For 10 crystals of space group P2/m that contain nitrogen, the table gives the density, lattice parameter b and lattice parameter a as calculated with PBEsol in Quantum ESPRESSO. Unlike the other columns, the mean atomic mass comes directly from the formula rather than from the calculations.

| crystal | density (g/cm³) | b (Å) | a (Å) | mean atomic mass (u) |
|---|---|---|---|---|
| YIn5N6 | 8.073 | 3.33 | 5.714 | 62 |
| YSc2N3 | 4.996 | 3.26 | 5.643 | 37 |
| GaAlN2 | 4.421 | 3.11 | 5.382 | 31 |
| ZrTi2N3 | 6.212 | 3.07 | 5.312 | 38 |
| YGa5N6 | 7.024 | 3.10 | 5.302 | 43 |
| ZrTi2NbN4 | 6.828 | 3.06 | 5.299 | 42 |
| HfTi2NbN4 | 8.666 | 3.06 | 5.296 | 53 |
| YAl5N6 | 4.537 | 2.98 | 5.172 | 26 |
| ZrWMo2N4 | 10.511 | 2.89 | 4.973 | 65 |
| VWCN | 11.636 | 2.85 | 4.913 | 65 |

YIn5N6 has the largest lattice parameter a in the table (5.714 Å), and VWCN has the smallest lattice parameter a (4.913 Å). The lattice parameter a mostly increases along with the lattice parameter b: a larger lattice parameter b usually comes with a larger lattice parameter a.

The tendency does not hold for YGa5N6 and ZrTi2N3. With a lattice parameter b of 3.10 Å, YGa5N6 exceeds ZrTi2N3 (3.07 Å) in this respect, but its lattice parameter a of 5.302 Å is smaller than that of ZrTi2N3, which is 5.312 Å. Moving one element down its group gives the series YAl5N6 5.172 Å, YGa5N6 5.302 Å, YIn5N6 5.714 Å, and the lattice parameter a grows at each step.